Here are the calculated elastic constant C44, Young's modulus, bulk modulus and lattice parameter c for 10 crystals of space group R-3c that contain carbon, obtained with PBEsol in VASP.

```json
[
  {"crystal": "CaSe3C", "C44 (GPa)": 13.49, "Young's modulus (GPa)": 26, "bulk modulus (GPa)": 32.8, "c (Å)": 21.332},
  {"crystal": "CaCS3", "C44 (GPa)": 15.74, "Young's modulus (GPa)": 32, "bulk modulus (GPa)": 39.1, "c (Å)": 20.360},
  {"crystal": "CdSe3C", "C44 (GPa)": 12.00, "Young's modulus (GPa)": 39, "bulk modulus (GPa)": 45.9, "c (Å)": 19.847},
  {"crystal": "ZnSe3C", "C44 (GPa)": 13.93, "Young's modulus (GPa)": 51, "bulk modulus (GPa)": 54.1, "c (Å)": 18.782},
  {"crystal": "CdCS3", "C44 (GPa)": 15.58, "Young's modulus (GPa)": 50, "bulk modulus (GPa)": 54.5, "c (Å)": 18.909},
  {"crystal": "ZnCS3", "C44 (GPa)": 19.21, "Young's modulus (GPa)": 72, "bulk modulus (GPa)": 66.0, "c (Å)": 17.742},
  {"crystal": "CaCO3", "C44 (GPa)": 34.71, "Young's modulus (GPa)": 86, "bulk modulus (GPa)": 81.2, "c (Å)": 16.855},
  {"crystal": "CdCO3", "C44 (GPa)": 34.94, "Young's modulus (GPa)": 94, "bulk modulus (GPa)": 103.2, "c (Å)": 16.178},
  {"crystal": "MgCO3", "C44 (GPa)": 56.17, "Young's modulus (GPa)": 169, "bulk modulus (GPa)": 113.8, "c (Å)": 14.883},
  {"crystal": "ZnCO3", "C44 (GPa)": 43.49, "Young's modulus (GPa)": 146, "bulk modulus (GPa)": 131.3, "c (Å)": 14.881}
]
```

The bulk modulus and the lattice parameter c mostly run opposite: where the bulk modulus is higher, the lattice parameter c tends to be smaller. Compare CdCS3 with ZnSe3C: bulk modulus 54.5 GPa against 54.1 GPa, lattice parameter c 18.909 Å against 18.782 Å. The bulk modulus of CdCS3 is higher, and still its lattice parameter c is larger. Of the crystals, 4 contain oxygen. Their mean bulk modulus is 107.4 GPa, that of the others 48.7 GPa.